The following values of electron affinity, minimum direct gap and ionisation energy were obtained by calculation for 15 films with (11-20) faces. All calculations used PBE as implemented in VASP. Before these calculations, the structures were relaxed with r2SCAN, which is not the method used here.

| crystal | crystal structure | film | electron affinity (eV) | minimum direct gap (eV) | ionisation energy (eV) |
|---|---|---|---|---|---|
| KClO3(11-20) | R3m | 11.4 Å | 1.1 | 5.386 | 6.49 |
| ScAlO3(11-20) | R3c | 5.1 Å | 2.8 | 3.562 | 6.39 |
| CdHClO(11-20) | P6_3mc | 9.1 Å | 4.0 | 2.932 | 6.97 |
| Al2PN(11-20) | P3m1 | 3.5 Å | 3.0 | 2.774 | 5.71 |
| BaNa2S2(11-20) | P-3m1 | 13.6 Å | 1.9 | 2.522 | 4.37 |
| MgCdSeS(11-20) | P3m1 | 6.3 Å | 3.7 | 2.416 | 6.12 |
| CdSe(11-20) | wurtzite | 4.3 Å | 3.7 | 2.166 | 5.90 |
| CdZnS2(11-20) | R3m | 5.9 Å | 3.9 | 2.037 | 5.92 |
| InP(11-20) | wurtzite | 8.3 Å | 3.9 | 1.510 | 5.37 |
| GeSnTeSe(11-20) | R3m | 4.2 Å | 3.8 | 1.363 | 4.72 |
| Si3Ge2Sn(11-20) | P3m1 | 8.1 Å, H-capped | 3.4 | 1.210 | 4.58 |
| CaCd2P2(11-20) | P-3m1 | 4.3 Å | 3.5 | 1.165 | 4.65 |
| AlGaIn3Sb5(11-20) | R3m | 9.0 Å | 3.9 | 0.908 | 4.63 |
| MgZnO2(11-20) | R-3m | 7.5 Å | 4.0 | 0.821 | 4.71 |
| Zr2HfS6(11-20) | P-3m1 | 4.7 Å | 4.8 | 0.629 | 5.18 |

A larger minimum direct gap mostly goes together with a higher ionisation energy in this table. An exception is found in BaNa2S2(11-20) and Zr2HfS6(11-20): the minimum direct gap of BaNa2S2(11-20) is larger (2.522 eV against 0.629 eV), but its ionisation energy of 4.37 eV is lower than the 5.18 eV of Zr2HfS6(11-20). The mean ionisation energy is 6.14 eV among the 4 crystals that contain oxygen and 5.20 eV among the remainder. The highest ionisation energy in the table is that of CdHClO(11-20), at 6.97 eV, and the lowest is that of BaNa2S2(11-20), at 4.37 eV.